Density of states near the Fermi level and change in volume per atom of point defects in crystals that contain molybdenum, computed values

For 14 point defects in crystals that contain molybdenum, the density of states near the Fermi level and change in volume per atom given here were obtained from PBEsol calculations carried out with VASP 6.6.1.

```
crystal     crystal structure                      defect  DOS within 0.4 eV of the Fermi level (states/eV per atom)  change in volume (%)
Al5CuMo2               P4/mmm                       5% Hg                                                      0.219                  1.21
Al5CuWMo               P4/mmm                      10% Ge                                                      0.248                  0.05
MoB2                     R-3m                    12.5% Re                                                      0.271                 -0.37
W3Mo2P3C2                P3m1                      25% Ta                                                      0.342                  0.96
WMoC2                    Pmm2                       25% B                                                      0.353                  2.14
Ta2Mo3C5                P-6m2                     6.67% O                                                      0.371                 -0.10
TaWMoN3                  P3m1  Hf-doped, cell of 24 atoms                                                      0.382                  0.99
MoSiO4                   Cmmm                       25% F                                                      0.384                  5.64
TaMoCN                   P3m1                       25% B                                                      0.422                  1.29
Nb2Mo2CN3                P3m1                     12.5% V                                                      0.426                 -1.18
Ti2NbMoSi4               Pmm2  Mn-doped, cell of 32 atoms                                                      0.564                 -0.66
Ti3Al8Mo                 Imm2  Zn-doped, cell of 24 atoms                                                      0.565                 -0.45
Mo3Sb7                  Im-3m                     16.7% W                                                      0.822                  0.12
TiMo                CsCl type  Hf-doped, cell of 32 atoms                                                      1.452                  1.04
```

Within this set, knowing the change in volume per atom of a crystal says little about its density of states near the Fermi level.